### Comparing surface energy and mean nearest-neighbour distance among films with (100) faces

The following table gives calculated values for the surface energy and mean nearest-neighbour distance of 9 films with (100) faces. The calculations were carried out in UPET 0.3.1 with PET-MAD-S 1.6.

| crystal | crystal structure | film | surface energy (J/m²) | mean nearest-neighbour distance (Å) |
|---|---|---|---|---|
| Na2Au3(100) | Immm | 4.8 Å | 0.7 | 2.8261 |
| ZrCuSiAs(100) | P4/nmm | 7.3 Å | 1.7 | 2.4912 |
| Ta5VC6(100) | C2/m | 13.2 Å | 1.3 | 2.1270 |
| La2Sb(100) | I4/mmm | 6.9 Å | 0.9 | 3.2847 |
| TaNbC2(100) | C2/m | 9.0 Å | 1.5 | 2.1356 |
| Pt2SiGe(100) | Pmma | 7.5 Å | 0.6 | 2.4554 |
| HfTa4C5(100) | C2/m | 18.3 Å | 3.7 | 2.1628 |
| Sc2Ni2Sn(100) | P4/mbm | 3.5 Å | 1.7 | 2.4852 |
| CaZnBiF(100) | P4/nmm | 8.4 Å | 0.4 | 2.4500 |

Among these crystals, the mean nearest-neighbour distance is largest for La2Sb(100) and smallest for Ta5VC6(100), with values of 3.2847 Å and 2.1270 Å respectively. Knowing the mean nearest-neighbour distance of a crystal in this table does not allow a reliable guess at its surface energy. For TaNbC2(100) the mean nearest-neighbour distance is 2.1356 Å and for HfTa4C5(100) it is 2.1628 Å, almost the same value. The surface energy, on the other hand, is 1.5 J/m² for TaNbC2(100) and 3.7 J/m² for HfTa4C5(100).